# Bulk modulus, elastic constant C44, volume per atom and elastic constant C13 of crystals of four elements

This table holds the bulk modulus, elastic constant C44, volume per atom and elastic constant C13 that I calculated for 10 crystals of four elements. The calculations were done with PET-OMAD-S in UPET 0.3.1.

| crystal | structure | bulk modulus (GPa) | C44 (GPa) | volume per atom (Å³) | C13 (GPa) |
|---|---|---|---|---|---|
| BaSrHgP2 | P3m1 | 42.8 | 25.8 | 27.954 | 27.79 |
| Mg2GePBr3 | P4/mmm | 50.4 | 21.1 | 22.852 | 21.34 |
| Li4In2CdPd | R3m | 51.7 | 16.8 | 17.010 | 24.96 |
| Zn2HgTeSe2 | P3m1 | 52.6 | 17.8 | 26.267 | 34.48 |
| InTlCu2Se4 | I-4 | 57.4 | 28.2 | 24.593 | 50.81 |
| Ga2InAsP2 | I-4m2 | 68.3 | 45.1 | 22.672 | 52.98 |
| ZrZnCu2S4 | I-42m | 82.2 | 22.4 | 19.283 | 72.54 |
| Cu2GeSnP4 | I-4 | 84.4 | 28.9 | 19.489 | 75.67 |
| GaAuPdSb | P3m1 | 106.4 | 33.3 | 19.481 | 90.02 |
| Zr2Nb2VN5 | R3m | 258.9 | 178.4 | 10.599 | 202.32 |

The largest value of elastic constant C44 in this set, 178.4 GPa, is that of Zr2Nb2VN5. The smallest, 16.8 GPa, is that of Li4In2CdPd. In most cases I see a higher elastic constant C13 go along with a higher elastic constant C44. This does not hold for InTlCu2Se4 and ZrZnCu2S4. Although InTlCu2Se4 has the higher elastic constant C44 (28.2 GPa against 22.4 GPa), its elastic constant C13 of 50.81 GPa is lower than that of ZrZnCu2S4, 72.54 GPa.